Band gap, effective electron mass and formation energy of crystals of four elements

Here are band gap, effective electron mass and formation energy for 6 crystals of four elements. Every value was calculated with HSE06, using VASP 6.6.1.

```
crystal            band gap (eV)  electron mass (mₑ)  formation energy (eV/atom)
HfZn2SnO6 (R3)               4.3               0.322                      -2.167
Sn4TeSeS6 (R3m)              1.1               0.382                      -0.350
Cd2SiSnP4 (I-4)              2.0               0.144                      -0.201
Mg2InCuS4 (I-42m)            2.5               0.234                      -1.079
Li2Ga2TeSe3 (C2)             2.9               0.258                      -0.967
ZnSnAsP (P-4)                1.2               0.072                      -0.256
```

The largest band gap in the table belongs to HfZn2SnO6 at 4.3 eV, and the smallest to Sn4TeSeS6 at 1.1 eV. Crystals with a higher formation energy mostly have a smaller band gap, though not in every case. Not every crystal follows the trend. For Cd2SiSnP4 the formation energy is -0.201 eV/atom, higher than the -0.350 eV/atom of Sn4TeSeS6, and still its band gap (2.0 eV) is larger than that of Sn4TeSeS6 (1.1 eV).